Calculated Fermi velocity and density of states near the Fermi level for crystals of space group R-3m

For 9 crystals of space group R-3m, the Fermi velocity and density of states near the Fermi level were calculated with revPBE in Elk 10.4.9, and the results are collected below. The geometries were taken from an earlier relaxation with PBEsol, a method different from the one used here. The mean atomic mass listed here follows from the formula and is not an outcome of the calculations.

```json
[
  {"crystal": "HfTi", "mean Fermi velocity (×10⁵ m/s)": 3.766, "mean atomic mass (u)": 113.2, "DOS within 0.2 eV of the Fermi level (states/eV per atom)": 1.6},
  {"crystal": "CoRh", "mean Fermi velocity (×10⁵ m/s)": 3.605, "mean atomic mass (u)": 80.9, "DOS within 0.2 eV of the Fermi level (states/eV per atom)": 1.5},
  {"crystal": "CoAg", "mean Fermi velocity (×10⁵ m/s)": 3.562, "mean atomic mass (u)": 83.4, "DOS within 0.2 eV of the Fermi level (states/eV per atom)": 1.0},
  {"crystal": "AuPd", "mean Fermi velocity (×10⁵ m/s)": 5.222, "mean atomic mass (u)": 151.7, "DOS within 0.2 eV of the Fermi level (states/eV per atom)": 0.6},
  {"crystal": "AuPt", "mean Fermi velocity (×10⁵ m/s)": 6.440, "mean atomic mass (u)": 196.0, "DOS within 0.2 eV of the Fermi level (states/eV per atom)": 0.6},
  {"crystal": "InAg", "mean Fermi velocity (×10⁵ m/s)": 11.844, "mean atomic mass (u)": 111.3, "DOS within 0.2 eV of the Fermi level (states/eV per atom)": 0.4},
  {"crystal": "AgSn", "mean Fermi velocity (×10⁵ m/s)": 12.539, "mean atomic mass (u)": 113.3, "DOS within 0.2 eV of the Fermi level (states/eV per atom)": 0.3},
  {"crystal": "AlAg", "mean Fermi velocity (×10⁵ m/s)": 9.228, "mean atomic mass (u)": 67.4, "DOS within 0.2 eV of the Fermi level (states/eV per atom)": 0.3},
  {"crystal": "InAgSe2", "mean Fermi velocity (×10⁵ m/s)": 4.431, "mean atomic mass (u)": 95.2, "DOS within 0.2 eV of the Fermi level (states/eV per atom)": 0.3}
]
```

The density of states near the Fermi level and the Fermi velocity largely run against each other: a higher density of states near the Fermi level usually comes with a lower Fermi velocity. Not every pair fits, however. Compared with CoAg, HfTi has the higher density of states near the Fermi level, 1.6 states/eV per atom against 1.0 states/eV per atom, and still its Fermi velocity of 3.766 ×10⁵ m/s is higher than the 3.562 ×10⁵ m/s of CoAg. Among the crystals, 5 contain silver. Their density of states near the Fermi level averages 0.5 states/eV per atom, while that of the others averages 1.1 states/eV per atom.